Distance to the site's neighbours and change in volume per atom of point defects in crystals that contain indium

PET-OMAD-S calculations with UPET 0.3.1 were performed for 9 point defects in crystals that contain indium, and the resulting distance to the site's neighbours and change in volume per atom are given in the table.

```
crystal     crystal structure                                             defect  mean distance to neighbours (Å)  change in volume (%)
InRh                CsCl type                         Sn-doped, cell of 32 atoms                             2.73                  0.10
In2SbP                    R3m                                             25% Cd                             2.72                 -2.04
In2Pt            antifluorite                                           12.5% Mg                             2.75                 -0.71
In3AsP2                I4/mmm                         Al-doped, cell of 30 atoms                             2.59                 -1.23
In4SbAs3                P-42m    16.7% Se, +3% biaxial strain in the (001) plane                             2.79                  0.76
InCuSe2                 I-42d                                             25% Be                             2.27                 -0.97
Ga2InBi2Sb               P3m1                         Pb-doped, cell of 24 atoms                             3.00                  2.68
Al2In               CdI2 type                         Ga-doped, cell of 27 atoms                             3.02                  0.51
AlInPt                  I-4m2  12.5% Ag, +3.6% biaxial strain in the (001) plane                             2.78                  0.59
```

As a general tendency, crystals whose change in volume per atom is larger also have a larger distance to the site's neighbours. This tendency is not followed by In4SbAs3 with 16.7% Se and Ga-doped Al2In. Although the change in volume per atom of In4SbAs3 with 16.7% Se is larger (0.76 % against 0.51 %), its distance to the site's neighbours of 2.79 Å is smaller than the 3.02 Å of Ga-doped Al2In. The largest change in volume per atom is found for Pb-doped Ga2InBi2Sb (2.68 %), the smallest for In2SbP with 25% Cd (-2.04 %).